**Calculated minimum optical phonon frequency, maximum zone-centre phonon frequency without LO shift and Poisson's ratio of crystals of space group C2/m**

This table covers 9 crystals of space group C2/m. For each crystal it gives the minimum optical phonon frequency, maximum zone-centre phonon frequency without LO shift and Poisson's ratio. The values come from calculations with MACE-MPA-0 in MACE.

```
crystal     min. optical phonon at Γ (cm⁻¹)  max. phonon at Γ, no LO shift (cm⁻¹)  Poisson's ratio
Ti2VCrC4                              154.8                                   690             0.23
Nb2V4N3                               115.3                                   586             0.35
Zr2Ti3N5                              114.2                                   547             0.27
MgZn6O7                               101.6                                   514             0.33
Hf3CrN4                                95.0                                   511             0.30
Cd2GeSn2O8                             31.9                                   699             0.35
Sc2Ga2SiO8                            -59.4                                   815             0.29
Ta4VCr2N7                             -94.2                                   540             0.38
Sc3Al2InN6                           -219.1                                   580             0.25
```

The maximum zone-centre phonon frequency without LO shift ranges from 511 cm⁻¹ for Hf3CrN4 to 815 cm⁻¹ for Sc2Ga2SiO8. The maximum zone-centre phonon frequency without LO shift does not tell us much about the Poisson's ratio here.

Check the phonon table for negative frequencies. Each one stands for an imaginary frequency. Their presence means that this form of the structure is not stable.